### Density and mean nearest-neighbour distance of crystals that contain nickel

We calculated the density and mean nearest-neighbour distance of 18 crystals that contain nickel with SevenNet-l3i5, using SevenNet, and collect the values below. Mean atomic masses are taken from the formulas and do not depend on the calculations.

```
crystal,structure,density (g/cm³),mean nearest-neighbour distance (Å),mean atomic mass (u)
LiNiIO6,P312,4.6,1.9433,32
NiSi2,CdI2 type,4.8,2.3797,38
FeCo2NiS6,R3,5.0,2.2390,42
MgNi3B,Pm-3m,6.1,2.0863,42
MnNiP,P-62m,7.0,2.2585,48
Ni3PtSi4,Pmc2_1,7.7,2.3141,60
Ni2Cu2N,P4/mmm,7.9,2.0230,52
Fe2NiB,I-4,7.9,2.1110,45
Ni4SiGe,Pmc2_1,8.1,2.3411,56
VNi3,I4/mmm,8.5,2.4895,57
Mn2FeNi,P4mm,8.6,2.4494,56
Fe2Co3Ni3,P-4m2,8.8,2.4860,58
Fe3Co4Ni5,Pmm2,8.8,2.4693,58
Ni3Mo2P,P6_3/mmc,9.1,2.4421,66
Ga4NiCu4Ir,P4mm,9.8,2.5299,78
Ni2BiSb,P-6m2,10.0,2.5972,112
LaNi3Pb2,P6/mmm,10.2,2.7586,122
InNi2Re,Heusler,12.3,2.6385,105
```

InNi2Re reaches the highest density in the table (12.3 g/cm³), while LiNiIO6 has the lowest (4.6 g/cm³). As the density grows, the mean atomic mass tends to grow with it, though not in every case.

Mn2FeNi and Ni3PtSi4 go against this tendency. Mn2FeNi has the higher density (8.6 g/cm³ against 7.7 g/cm³), yet its mean atomic mass, 56 u, is lower than that of Ni3PtSi4, 60 u. Ni3PtSi4 is less dense than Mn2FeNi although its atoms are heavier. The reason is that they take up more room: 12.97 Å³ per atom against 10.85 Å³.